The net spin moment per atom and formation energy of 9 crystals that contain germanium appear in the table that follows. They come from calculations with PBE, carried out in Quantum ESPRESSO 7.5.

```
crystal,structure,net moment per atom (μB),formation energy (eV/atom)
MnGeSn,P4/nmm,0.943,0.0825
Mn3Ge,Cu3Au type,1.331,-0.0410
Mn3Ge,P6_3/mmc,1.220,-0.0550
MnNi2Ge2,Cmcm,0.749,-0.1478
LiFe3Co3SiGe3,R3m,0.540,-0.2219
AlNi12SiGe2,I4/mmm,0.011,-0.3531
Co4Si3Ge,Pm,0.098,-0.4028
V3GeS4O,P-6m2,0.746,-0.5925
Na2CuGe2O6,P2_1/c,0.091,-1.5036
```

As a general tendency, where the formation energy is higher, the net spin moment per atom is larger too. This does not hold for every pair. Although the formation energy of AlNi12SiGe2 (-0.3531 eV/atom) is higher than that of V3GeS4O (-0.5925 eV/atom), the net spin moment per atom of AlNi12SiGe2 is smaller: 0.011 μB against 0.746 μB. Averaged over the 4 crystals that contain manganese, the net spin moment per atom comes to 1.061 μB, compared with 0.297 μB for the rest.